For 8 films with (110) faces that contain germanium, the density of states near the Fermi level and work function given here were computed with LDA, using VASP 6.6.1. The geometries are taken from an earlier relaxation carried out with PBEsol.

```
crystal,crystal structure,film,DOS within 0.2 eV of the Fermi level (states/eV per atom),work function (eV)
WGe2(110),I4/mmm,9.4 Å,0.65,4.663
ZrTiSi2Ge2(110),F222,6.5 Å,0.51,4.503
HfTiSi2Ge2(110),F222,8.6 Å,0.54,4.256
CoPtSiGe(110),P4mm,9.3 Å,0.67,5.221
TiTaSi3Ge(110),–,"8 Å, Ge at the surface",0.55,4.460
WSiGe(110),I4mm,6.9 Å,0.68,4.615
TiNbGe4(110),F222,6.5 Å,0.53,4.612
LiPd2Ge(110),Heusler,6.4 Å,0.46,4.301
```

Sorting the table by work function shows the density of states near the Fermi level changing in the same direction in most cases, if not in all. Not every pair follows it, however. For ZrTiSi2Ge2(110) the work function is 4.503 eV and for HfTiSi2Ge2(110) it is 4.256 eV, so ZrTiSi2Ge2(110) has the larger work function, but its density of states near the Fermi level of 0.51 states/eV per atom is lower than the 0.54 states/eV per atom found for HfTiSi2Ge2(110).